For this part of the report we calculated the mean nearest-neighbour distance and surface energy of 8 films that contain calcium using SevenNet-0+D3(BJ) in SevenNet 0.13.0, and the results are collected in the table.

```json
[
  {"crystal": "Sr3Ca2O5(010)", "crystal structure": "C2/m", "film": "7.0 Å", "mean nearest-neighbour distance (Å)": 2.308, "surface energy (J/m²)": 1.35},
  {"crystal": "CaIn2P2(11-20)", "crystal structure": "P6_3/mmc", "film": "6.0 Å", "mean nearest-neighbour distance (Å)": 2.597, "surface energy (J/m²)": 0.92},
  {"crystal": "BaCaS2(11-20)", "crystal structure": "R-3m", "film": "8.5 Å", "mean nearest-neighbour distance (Å)": 2.806, "surface energy (J/m²)": 0.89},
  {"crystal": "Ca4SbAsO(100)", "crystal structure": "I4mm", "film": "4.6 Å", "mean nearest-neighbour distance (Å)": 2.543, "surface energy (J/m²)": 0.88},
  {"crystal": "CaHfO2F2(11-20)", "crystal structure": "R3m", "film": "3.7 Å", "mean nearest-neighbour distance (Å)": 2.065, "surface energy (J/m²)": 0.87},
  {"crystal": "CaF2(010)", "crystal structure": "Pnma", "film": "7.3 Å", "mean nearest-neighbour distance (Å)": 2.261, "surface energy (J/m²)": 0.81},
  {"crystal": "Ca3BN3(110)", "crystal structure": "P4/mmm", "film": "10.0 Å", "mean nearest-neighbour distance (Å)": 1.884, "surface energy (J/m²)": 0.77},
  {"crystal": "Ca4SiGe(101)", "crystal structure": "P4/mmm", "film": "8.2 Å", "mean nearest-neighbour distance (Å)": 3.047, "surface energy (J/m²)": 0.59}
]
```

In this table we could not see any clear relation between the surface energy and the mean nearest-neighbour distance.